### Sheets that contain molybdenum: electron affinity and ionisation energy

Calculations with PBEsol, run in GPAW 26.7.0, supplied the electron affinity and ionisation energy of the 7 sheets that contain molybdenum collected in the table below. The crystal structures used here had previously been brought to equilibrium with rev-vdW-DF2.

<table>
<tr><th>crystal</th><th>form</th><th>electron affinity (eV)</th><th>ionisation energy (eV)</th></tr>
<tr><td>MoTe2</td><td>3 layers</td><td>4.01</td><td>4.84</td></tr>
<tr><td>WMoTe3Se</td><td>2 layers</td><td>3.72</td><td>4.60</td></tr>
<tr><td>WMoTe4</td><td>single layer</td><td>3.66</td><td>4.74</td></tr>
<tr><td>MoO3</td><td>3 layers</td><td>6.81</td><td>8.45</td></tr>
<tr><td>WMoTe2Se2</td><td>single layer</td><td>3.69</td><td>4.96</td></tr>
<tr><td>MoCl3</td><td>single layer</td><td>4.93</td><td>5.30</td></tr>
<tr><td>MoS2</td><td>single layer</td><td>4.25</td><td>5.98</td></tr>
</table>

As a rule, crystals with a higher ionisation energy here also have a larger electron affinity, though the pattern is not without exceptions. WMoTe4 and WMoTe3Se go against the tendency: WMoTe4 has the higher ionisation energy of the two (4.74 eV against 4.60 eV), while its electron affinity is smaller (3.66 eV against 3.72 eV). Among the 4 entries that contain tellurium, the mean electron affinity is 3.77 eV, while for the others it is 5.33 eV.